Calculations with PBEsol in VASP 6.6.1 gave the transverse speed of sound and shear modulus of 14 crystals of three elements, which are listed in the table.

| crystal | structure | transverse speed of sound (km/s) | shear modulus (GPa) |
|---|---|---|---|
| NaPF6 | Fm-3m | 2.00 | 9 |
| K3BrCl2 | I4/mmm | 2.00 | 9 |
| AgNO3 | R-3c | 1.50 | 10 |
| MgHfAs2 | I-42d | 1.40 | 11 |
| Ga4In3Sb7 | R3m | 2.08 | 24 |
| Lu2CdS4 | spinel | 2.03 | 25 |
| AlGa3Sb4 | P-43m | 2.42 | 31 |
| MgSn3S4 | Pm-3m | 2.63 | 33 |
| Ni2RuSi6 | P-3m1 | 3.19 | 54 |
| Ga2Si2O7 | C2/m | 3.69 | 61 |
| WMoO6 | Amm2 | 3.39 | 64 |
| Nb2Cd2O7 | Fd-3m | 3.60 | 80 |
| Ti3RuOs2 | P-3m1 | 3.31 | 133 |
| Ta2NbN3 | P-6 | 3.93 | 189 |

The shear modulus mostly rose with the transverse speed of sound across the table. An exception appeared between Ga2Si2O7 and Ti3RuOs2. The transverse speed of sound was 3.69 km/s for Ga2Si2O7 and 3.31 km/s for Ti3RuOs2, but the shear modulus was 61 GPa and 133 GPa, so the shear modulus of Ga2Si2O7 was lower. A further departure was recorded for NaPF6 relative to MgHfAs2. Its transverse speed of sound was higher (2.00 km/s against 1.40 km/s), and its shear modulus was nevertheless lower (9 GPa against 11 GPa).